Band gap on the k-point mesh, net spin moment per atom and formation energy of crystals of space group P-1

Using VASP 6.6.1 at the PBE+U level, we obtained the band gap on the k-point mesh, net spin moment per atom and formation energy of 7 crystals of space group P-1, as listed below. Gaps under 0.1 eV are given as zero. The column of mean atomic masses follows from the composition alone and required no calculation.

| crystal | gap on the k-point mesh (eV) | net moment per atom (μB) | mean atomic mass (u) | formation energy (eV/atom) |
|---|---|---|---|---|
| Mn3CoAg3O8 | 0.00 | 0.867 | 45.0 | -1.366 |
| K2Fe3Ge5O14 | 1.20 | 0.167 | 34.7 | -2.000 |
| V2CuO4 | 0.00 | 0.429 | 32.8 | -2.075 |
| SrV4Ni3O12 | 1.06 | 0.100 | 33.0 | -2.164 |
| NaVGe3O8 | 1.70 | 0.000 | 32.3 | -2.174 |
| V6Cr2CoO18 | 1.30 | 0.333 | 28.0 | -2.275 |
| MgVB2O6 | 1.71 | 0.000 | 19.3 | -2.794 |

Across the table, net spin moment per atom and band gap on the k-point mesh broadly move in opposite directions. For V6Cr2CoO18 and SrV4Ni3O12, the trend does not hold: the net spin moment per atom is 0.333 μB for V6Cr2CoO18 and 0.100 μB for SrV4Ni3O12, whereas the band gap on the k-point mesh is 1.30 eV and 1.06 eV, respectively, so the band gap on the k-point mesh of V6Cr2CoO18 is larger.